The following table covers 7 crystals of two elements. The Fermi velocities given there were calculated in GPAW with LDA. The calculations used crystal structures that had previously been relaxed with PBEsol. The mean atomic mass follows from the formula alone and was not calculated.

| crystal | structure | mean atomic mass (u) | mean Fermi velocity (×10⁵ m/s) |
|---|---|---|---|
| TiH2 | fluorite | 16.6 | 1.950 |
| TiZn3 | Cu3Au type | 61.0 | 3.562 |
| Co2Ru | CdI2 type | 73.0 | 3.284 |
| CoRh | WC type | 80.9 | 3.055 |
| InSe | CsCl type | 96.9 | 7.649 |
| WMo | Cmmm | 139.9 | 7.727 |
| IrSn2 | fluorite | 143.2 | 7.497 |

The Fermi velocity ranges from 1.950 ×10⁵ m/s for TiH2 to 7.727 ×10⁵ m/s for WMo. There is a general tendency for the Fermi velocity to be higher where the mean atomic mass is higher. This does not hold for CoRh and TiZn3. The mean atomic mass of CoRh is higher, at 80.9 u against 61.0 u, but its Fermi velocity is lower, at 3.055 ×10⁵ m/s against 3.562 ×10⁵ m/s.